### Crystals of four elements compared by band gap and effective electron mass

Using PBE in CP2K, we obtained the band gap and effective electron mass of 9 crystals of four elements. The table shows them. The crystal structures were relaxed with PBEsol beforehand. The mean atomic mass is not a calculated result. It follows from the formula.

| crystal | band gap (eV) | mean atomic mass (u) | electron mass (mₑ) |
|---|---|---|---|
| YSc4Al2N7 (Cm) | 0.43 | 30.1 | 0.281 |
| CsTiCuN2 (P-4m2) | 0.84 | 54.5 | 0.650 |
| Y3Al2InN6 (P3m1) | 1.32 | 43.3 | 0.229 |
| Li2NbSbO6 (P4/m) | 1.40 | 32.5 | 0.333 |
| Mg8TeSeS6 (Pm) | 1.92 | 37.1 | 0.232 |
| Al2InB3N6 (Cm) | 2.33 | 23.8 | 0.432 |
| TiCdH2O4 (Pm) | 2.45 | 28.3 | 1.698 |
| La2TaSbO8 (Cm) | 3.02 | 59.0 | 1.405 |
| LaLuSc2O6 (R3) | 4.38 | 50.0 | 1.468 |

A trend links the two properties. When the effective electron mass is larger, the band gap is usually larger as well. Compare CsTiCuN2 with Mg8TeSeS6. The effective electron mass of CsTiCuN2 is larger, at 0.650 mₑ against 0.232 mₑ. But its band gap is smaller, at 0.84 eV against 1.92 eV. For the 4 crystals that contain oxygen, the effective electron mass averages 1.226 mₑ. The remaining crystals average 0.365 mₑ. The largest effective electron mass in the table belongs to TiCdH2O4 (1.698 mₑ). The smallest effective electron mass belongs to Y3Al2InN6 (0.229 mₑ). Band gaps from PBE are usually smaller than measured ones.